For this table we took 15 crystals of space group P4/mmm and ran PBEsol calculations in the unnamed code to get their bulk modulus, longitudinal speed of sound, formation energy and Fermi velocity.

```
crystal	bulk modulus (GPa)	longitudinal speed of sound (km/s)	formation energy (eV/atom)	mean Fermi velocity (×10⁵ m/s)
NiIr3	341.1	5.5	0.02	4.07
VCrCN	294.7	9.0	-0.52	2.91
TiCrCN	262.3	9.2	-0.84	2.99
TiAgIr2	252.9	5.2	-0.30	3.12
ZrHfCO	242.3	6.4	-1.74	7.67
TiTaB2	226.6	6.7	-0.56	7.05
NiCu2Pt	213.6	4.8	-0.06	2.64
Al2RhMo	193.3	6.6	-0.50	5.72
NiPd2Sn	180.7	5.0	-0.40	1.76
TaNbAg2	171.7	4.3	0.28	4.95
Ta3In	169.4	4.3	0.03	3.68
ZrHfSiC	160.9	5.9	-0.44	4.24
TiAg3	122.4	4.3	0.02	3.88
HfZn2Ga	118.7	4.7	-0.38	7.23
Zn2AsH	84.8	4.4	0.15	8.93
```

Of all the crystals, NiIr3 had the highest bulk modulus, 341.1 GPa, and Zn2AsH had the lowest bulk modulus, 84.8 GPa. There was a rough trend: a higher bulk modulus tended to come with a higher longitudinal speed of sound.

One exception was NiIr3 against TiTaB2. NiIr3 had the higher bulk modulus (341.1 GPa against 226.6 GPa), yet its longitudinal speed of sound was lower, 5.5 km/s against 6.7 km/s. TiAgIr2 and Al2RhMo broke the pattern too: TiAgIr2 had the higher bulk modulus, 252.9 GPa against 193.3 GPa, yet its longitudinal speed of sound was lower, 5.2 km/s against 6.6 km/s. Calculations like these did not tell us whether all of these crystals can be made, and some of them exist only on paper.